## Density of states near the Fermi level and Fermi velocity in crystals of space group I4/mmm

The density of states near the Fermi level and Fermi velocity shown here were calculated for 8 crystals of space group I4/mmm with Quantum ESPRESSO 7.5 at the PBE level. Mean atomic masses are taken from the formulas, not from the calculations.

```
crystal  DOS within 0.2 eV of the Fermi level (states/eV per atom)  mean Fermi velocity (×10⁵ m/s)  mean atomic mass (u)
VPt3                                                          0.93                            3.02                   159
Ag3Pd                                                         0.29                            9.97                   108
Ni3Os                                                         1.35                            2.21                    92
CdCu2                                                         0.29                           11.14                    80
TaAl2Cu                                                       1.09                            2.79                    75
RuSi2                                                         0.64                            4.77                    52
SrP2                                                          0.58                            6.05                    50
NbSi2                                                         0.31                            6.75                    50
```

Fermi velocity and density of states near the Fermi level mostly change in opposite directions, with higher Fermi velocities going along with lower densities of states near the Fermi level.